I calculated the elastic constant C44 and shear modulus of 10 crystals of three elements with PBE. The program used was VASP 6.6.1. The results are collected in the table.

```
crystal          structure  C44 (GPa)  shear modulus (GPa)
Mg4ZnO5               I4/m      128.9                  105
Al4PN3               P-43m      114.2                   84
LiZnN         half-Heusler       67.2                   84
Si2PbN4              I-42d      120.9                   81
Fe3HgC               Pm-3m       46.8                   52
Mg3ZnN               Pm-3m       55.1                   48
Al2GaP3               P3m1       42.7                   48
TiTaMo2             P4/mmm       23.4                   35
Zn3HgSe4              P3m1       18.1                   21
RbHgCl3   cubic perovskite        7.7                    9
```

Among these crystals, the elastic constant C44 is highest for Mg4ZnO5, with 128.9 GPa. It is lowest for RbHgCl3, with 7.7 GPa. Most crystals with a higher elastic constant C44 also show a higher shear modulus. This does not have to hold for every pair. Comparing Si2PbN4 and LiZnN shows an exception. The elastic constant C44 is higher for Si2PbN4 (120.9 GPa) than for LiZnN (67.2 GPa). The shear modulus, however, is lower for Si2PbN4 (81 GPa) than for LiZnN (84 GPa).